### Computed volume per atom and band gap for a set of crystals of space group P4/nbm

Below are 10 crystals of space group P4/nbm. For each one, VASP calculations at the PBEsol level give the volume per atom and band gap shown.

| crystal | volume per atom (Å³) | band gap (eV) |
|---|---|---|
| YTaO4 | 11.913 | 4.12 |
| ZrTiO4 | 10.421 | 2.93 |
| PtSn4 | 23.453 | 0.00 |
| NiBi4 | 26.389 | 0.00 |
| LaGa6 | 19.544 | 0.00 |
| LaSi6 | 17.616 | 0.00 |
| ZrHfSe4 | 23.120 | 0.26 |
| PtGe4 | 17.600 | 0.00 |
| LaIn6 | 26.420 | 0.00 |
| Na2CaV4O12 | 13.987 | 2.82 |

You can see a tendency for the volume per atom to be smaller where the band gap is larger. The tendency breaks for ZrHfSe4 and PtGe4. With 0.26 eV against 0.00 eV, the band gap of ZrHfSe4 is larger, yet its volume per atom (23.120 Å³) is larger than that of PtGe4 (17.600 Å³).